## Results for crystals that contain magnesium: band gaps

Using GPAW 26.7.0, the band gaps of 9 crystals that contain magnesium were calculated with GLLB-SC. The results are tabulated below. The geometries used here were obtained from an earlier relaxation with PBEsol. Unlike the other columns, the mean atomic mass follows from the formula alone.

| crystal | band gap (eV) | mean atomic mass (u) |
|---|---|---|
| MgCdF4 (Cmmm) | 7.8 | 35.45 |
| MgH2 (rutile) | 7.2 | 8.77 |
| LiMgN (Pnma) | 4.5 | 15.08 |
| MgCdSeS (I2_12_12_1) | 3.5 | 61.94 |
| MgZn3O4 (I-42m) | 3.3 | 35.56 |
| Mg2PI (R3m) | 2.8 | 51.62 |
| MgZn7O8 (P3m1) | 2.6 | 38.12 |
| MgZn2CdSe4 (P3m1) | 2.0 | 72.92 |
| MgCd2Te3 (P3m1) | 2.0 | 105.32 |

- Crystals with a higher mean atomic mass mostly have a smaller band gap.
- Not all crystals follow this pattern. For MgCdSeS, the mean atomic mass is 61.94 u and thus higher than the 38.12 u of MgZn7O8, while the band gap of MgCdSeS (3.5 eV) is larger than that of MgZn7O8 (2.6 eV).
- The mean band gap is 2.6 eV for the 3 crystals that contain zinc and 4.6 eV for all others.
- The crystals MgCdF4 and MgZn3O4 have nearly the same mean atomic mass (35.45 u and 35.56 u) but clearly different values of band gap (7.8 eV and 3.3 eV).